The values of volume per atom and density below were calculated, not measured. They cover 11 crystals that contain gallium and were obtained with PET-OMAD-S in UPET. Unlike the other columns, the mean atomic mass follows from the formula and was not calculated.

\begin{tabular}{lrrrr}
\hline
crystal & structure & mean atomic mass (u) & volume per atom (Å³) & density (g/cm³) \\
\hline
GaAg2BSeS3 & P1 & 58.9 & 18.93 & 5.2 \\
Al3Ga3Sb5P & Cm & 77.5 & 27.20 & 4.7 \\
Ga3AlN4 & Cc & 36.5 & 11.15 & 5.4 \\
Ca2GaPb & Amm2 & 89.3 & 28.20 & 5.3 \\
GaInP2 & Pmn2\_1 & 61.6 & 22.62 & 4.5 \\
GaSn & Aem2 & 94.2 & 25.11 & 6.2 \\
LaGaBi2Br3 & P4/mmm & 123.8 & 32.36 & 6.3 \\
Al2Ga3P4N & R3m & 40.1 & 18.34 & 3.6 \\
AlGaSeS2 & Cm & 48.0 & 19.75 & 4.0 \\
ScAlGa2N4 & Cmmm & 33.4 & 9.61 & 5.8 \\
Ga4AsP3 & Cm & 55.8 & 20.72 & 4.5 \\
\hline
\end{tabular}

The volume per atom and the mean atomic mass tend to rise together. The tendency does not hold for Al3Ga3Sb5P and GaSn. Al3Ga3Sb5P has a larger volume per atom (27.20 Å³ vs. 25.11 Å³). Its mean atomic mass is nonetheless lower (77.5 u vs. 94.2 u). The volume per atom ranges from 9.61 Å³ for ScAlGa2N4 to 32.36 Å³ for LaGaBi2Br3. Averaged over the 3 crystals that contain nitrogen, the volume per atom is 13.03 Å³. The remaining crystals give 24.36 Å³.